What follows is a table of lattice parameter b, minimum optical phonon frequency and lattice parameter c for 7 crystals of space group Pnnm that contain tellurium, computed with UPET 0.3.1 at the PET-OMat-S level.

| crystal | b (Å) | min. optical phonon at Γ (cm⁻¹) | c (Å) |
|---|---|---|---|
| P2TeO8 | 7.75 | -53.59 | 5.2180 |
| CrGeTe2 | 7.35 | -28.11 | 4.0676 |
| MoTe2 | 6.86 | 80.57 | 3.4863 |
| IrTe2 | 6.51 | 63.30 | 4.1482 |
| RhTe2 | 6.50 | 68.43 | 4.1344 |
| RuTe2 | 6.46 | 99.55 | 4.0687 |
| FeTe2 | 6.25 | 106.05 | 3.8354 |

A larger lattice parameter b mostly goes together with a lower minimum optical phonon frequency in this set, with some exceptions. Set against IrTe2, MoTe2 breaks the pattern: with 6.86 Å its lattice parameter b is larger than the 6.51 Å of IrTe2, but with 80.57 cm⁻¹ its minimum optical phonon frequency is higher than the 63.30 cm⁻¹ of IrTe2.

Readers of the phonon tables should take any negative frequency to mean an imaginary frequency, and a structure that shows one is not stable in the form in which it was computed.